Computed bulk modulus, band gap, shear modulus and transverse speed of sound, crystals of 5 elements

For 19 crystals of 5 elements I calculated the bulk modulus, band gap, shear modulus and transverse speed of sound with HSE06, using the unnamed plane-wave code. The results are in the table.

```
crystal        structure  bulk modulus (GPa)  band gap (eV)  shear modulus (GPa)  transverse speed of sound (km/s)
Ba2SrCaLi4Bi4       C2/m                  31           0.79                23.50                             2.014
BaSr2CaSb2O         I4mm                  36           1.51                23.95                             2.271
CaMgGaAgSe4          I-4                  45           2.41                11.59                             1.670
NaCdAgSiS4           I-4                  49           2.57                16.34                             2.144
Ga2CuAgTe3Se          P1                  50           1.21                22.73                             1.984
LiCdAgSiS4           I-4                  51           2.84                20.48                             2.350
Ga2CuAgTe2Se2         C2                  52           1.18                22.83                             2.002
Ga2CuAgTeSe3          P1                  56           1.27                23.79                             2.058
MgZnSi2Sb2As2         C2                  59           1.12                32.18                             2.711
CdCuAgSiS4           I-4                  67           2.15                24.34                             2.358
MgCu2SiSe2S2        Fmm2                  67           2.40                28.02                             2.625
Ga4Cu2P2Se3S          C2                  74           1.33                38.45                             2.814
ZnAlGaSiAs4          I-4                  75           1.93                46.46                             3.192
Ga2CuPSeS         C222_1                  77           1.46                39.76                             2.920
Ga4Cu2P2SeS3          C2                  79           1.48                41.00                             3.033
Al2B4Sb2As3P          Cm                 103           1.13                76.76                             4.062
AlB2SbAsP             Cm                 105           0.99                78.14                             4.213
BaSrAgSbO6           I-4                 118           2.24                34.26                             2.285
BaCaAlRuO6         F-43m                 185           1.83               109.46                             4.348
```

The transverse speed of sound ranges from 1.670 km/s for CaMgGaAgSe4 to 4.348 km/s for BaCaAlRuO6. As a rule in this table, a higher shear modulus goes together with a higher transverse speed of sound. An exception is Ga2CuAgTeSe3: its shear modulus is higher than that of LiCdAgSiS4 (23.79 GPa against 20.48 GPa), yet its transverse speed of sound is lower (2.058 km/s against 2.350 km/s). Averaged over the 4 crystals that contain aluminium, the transverse speed of sound is 3.954 km/s. For the rest it is 2.349 km/s.